Crystals of space group P-43m with their calculated band gap, lattice parameter a and density

Below are 8 crystals of space group P-43m with their band gap, lattice parameter a and density. The values come from HISS calculations run in the unnamed code. The mean atomic mass is taken from the formula of each crystal. It is not a result of the calculations.

```
crystal      band gap (eV)   a (Å)  density (g/cm³)  mean atomic mass (u)
Ti4NiPt3Ge4           1.10  5.8319            9.426                  93.8
Ti4Ni3PtGe4           0.44  5.6694            7.774                  71.1
In3BN4                1.65  4.5960            7.035                  51.4
GaIn3N4               1.78  4.8243            6.954                  58.8
AlIn3N4               2.36  4.7908            6.455                  53.4
ScIn3N4               2.77  4.9231            6.199                  55.7
Ga4Sb3P               0.80  5.9270            5.384                  84.4
MgZn7Si4              0.00  5.9292            4.734                  49.5
```

There is a broad trend in the table. A larger band gap tends to go with a smaller lattice parameter a, though not in every case. Not every crystal fits. ScIn3N4 has the larger band gap (2.77 eV, against 1.65 eV for In3BN4) but the larger lattice parameter a (4.9231 Å, against 4.5960 Å). At one end of the lattice parameter a column stands MgZn7Si4 with 5.9292 Å. At the other end stands In3BN4 with 4.5960 Å. Crystals that contain indium, 4 in all, average 4.7835 Å in lattice parameter a, against 5.8394 Å for the rest.